### Density and effective electron mass of crystals of space group R3m that contain oxygen

The table lists the density and effective electron mass of 13 crystals of space group R3m that contain oxygen, calculated with LDA in VASP 6.6.1.

```
crystal	density (g/cm³)	electron mass (mₑ)
Si3SnO8	2.380	0.783
SrTiO3	5.278	0.523
ZrGe2SnO6	5.489	0.703
MgGaInO4	5.702	0.255
BaSrTi2O6	5.778	0.583
BaSrZr2O6	5.932	0.558
GaInGeO4	6.030	0.263
InGaZnO4	6.549	0.204
SrCaPt3O8	8.071	1.380
BaCaPt3O8	8.159	1.906
BaSrHf2O6	8.226	0.449
CaMgPt3O8	8.231	0.975
ZrSnPb2O6	8.655	0.342
```

BaCaPt3O8 and InGaZnO4 mark the two ends of the effective electron mass range, at 1.906 mₑ and 0.204 mₑ respectively. The effective electron mass shows no systematic dependence on the density for these crystals.

For SrCaPt3O8 and BaSrHf2O6, the density is almost the same (8.071 g/cm³ versus 8.226 g/cm³), whereas the effective electron mass differs clearly (1.380 mₑ versus 0.449 mₑ). Separating the 3 crystals that contain calcium from the others gives mean effective electron masses of 1.420 mₑ and 0.466 mₑ, respectively. In the series BaSrTi2O6 0.583 mₑ, BaSrZr2O6 0.558 mₑ, BaSrHf2O6 0.449 mₑ, in which a single element is replaced by those below it in the same group, the effective electron mass decreases at every step.